## Band gap, electron affinity, surface energy and ionisation energy across a set of films that contain caesium

For 9 films that contain caesium, the table gives band gap, electron affinity, surface energy and ionisation energy as calculated with PBE in VASP.

\begin{tabular}{lrrrrrr}
\hline
crystal & crystal structure & film & band gap (eV) & electron affinity (eV) & surface energy (J/m²) & ionisation energy (eV) \\
\hline
CsI3(001) & Pnma & 15.7 Å & 1.953 & 4.1 & 0.1 & 6.061 \\
Cs2SnCl6(100) & Fm-3m & 7.6 Å & 2.878 & 4.3 & 0.1 & 7.166 \\
Cs2Se3(100) & Cmc2\_1 & 8.1 Å & 1.111 & 3.3 & 0.1 & 4.362 \\
CsKSnCl6(110) & F-43m & 3.7 Å & 2.967 & 4.1 & 0.1 & 7.068 \\
CsNaF2(11-20) & R-3m & 9.5 Å & 4.433 & 1.0 & 0.2 & 5.397 \\
CsBiF6(11-20) & R-3 & 8.2 Å & 3.028 & 6.6 & 0.1 & 9.601 \\
CsAuBr3(100) & I4/mmm & 7.9 Å & 1.422 & 5.0 & 0.1 & 6.383 \\
Cs2CdCl4(100) & I4/mmm & 10.8 Å & 3.152 & 2.8 & 0.1 & 5.976 \\
Cs2BrCl(10-10) & R-3m & 4.4 Å & 3.327 & 1.8 & 0.2 & 5.146 \\
\hline
\end{tabular}

In most cases, the ionisation energy is higher where the electron affinity is larger. Compare Cs2Se3(100) with CsNaF2(11-20): Cs2Se3(100) has the larger electron affinity, 3.3 eV against 1.0 eV, and still its ionisation energy (4.362 eV) is lower than that of CsNaF2(11-20) (5.397 eV). With 9.601 eV, CsBiF6(11-20) has the highest ionisation energy in the table, while Cs2Se3(100) has the lowest, 4.362 eV.